## Calculated effective electron mass, effective hole mass and mean nearest-neighbour distance for crystals of three elements

Values of effective electron mass, effective hole mass and mean nearest-neighbour distance for 11 crystals of three elements. They were calculated in SIESTA 5.4.2 with LDA. Unlike the other columns, the mean atomic mass is derived from the formula.

```
crystal,structure,electron mass (mₑ),hole mass (mₑ),mean nearest-neighbour distance (Å),mean atomic mass (u)
TiAg4Se4,I-42m,1.2,1.60,2.503,88.4
HfSiO4,P321,1.0,1.41,1.739,45.1
TiSiO4,Cmmm,0.8,1.66,1.812,23.3
HfSi2C3,P6_3mc,0.6,0.43,1.928,45.1
WMoSe4,P-3m1,0.5,0.95,2.531,99.3
YGaN2,P-4m2,0.2,1.32,2.055,46.7
Zn5Se2S3,R3m,0.1,0.36,2.340,58.1
Al2PN,P-6m2,0.1,1.12,2.110,24.7
Zn5Te4S,R3m,0.1,0.20,2.497,86.9
Ga2In3P5,I-4m2,0.1,0.16,2.448,63.9
Ga3InSe4,P3m1,0.1,0.12,2.495,80.0
```

A larger effective hole mass mostly goes with a larger effective electron mass in this table. An example that breaks the trend is YGaN2, whose effective hole mass of 1.32 mₑ is larger than the 0.43 mₑ of HfSi2C3, but whose effective electron mass of 0.2 mₑ is smaller than the 0.6 mₑ of HfSi2C3. For effective hole mass, the top value is 1.66 mₑ, for TiSiO4. The bottom value is 0.12 mₑ, for Ga3InSe4.